## Crystals of space group I4_1/a, with calculated effective electron mass, effective hole mass and band gap

The table below gives effective electron mass, effective hole mass and band gap for 6 crystals of space group I4_1/a, calculated with r2SCAN using GPAW. Unlike the other columns, the mean atomic mass does not come from the calculations but from the formula of each crystal.

```
crystal  electron mass (mₑ)  hole mass (mₑ)  mean atomic mass (u)  band gap (eV)
SrMoSe4               0.801             1.1                  83.2           0.51
Au2PbO4               1.062             2.1                  95.0           0.66
SrMoS4                0.908             1.3                  52.0           0.99
BaMoS4                1.198             1.3                  60.3           1.27
CaMoO4                2.709             2.2                  33.3           3.71
ScTaO4                1.671             1.8                  48.3           4.28
```

Across the table, a larger band gap tends to go with a larger effective electron mass. SrMoS4 and Au2PbO4 go against this tendency. SrMoS4 has the larger band gap of the two (0.99 eV against 0.66 eV), yet its effective electron mass (0.908 mₑ) is smaller than that of Au2PbO4 (1.062 mₑ). The 3 crystals that contain oxygen have a mean band gap of 2.88 eV. The others have a mean of 0.92 eV. The largest band gap here is that of ScTaO4, 4.28 eV, and the smallest is that of SrMoSe4, 0.51 eV.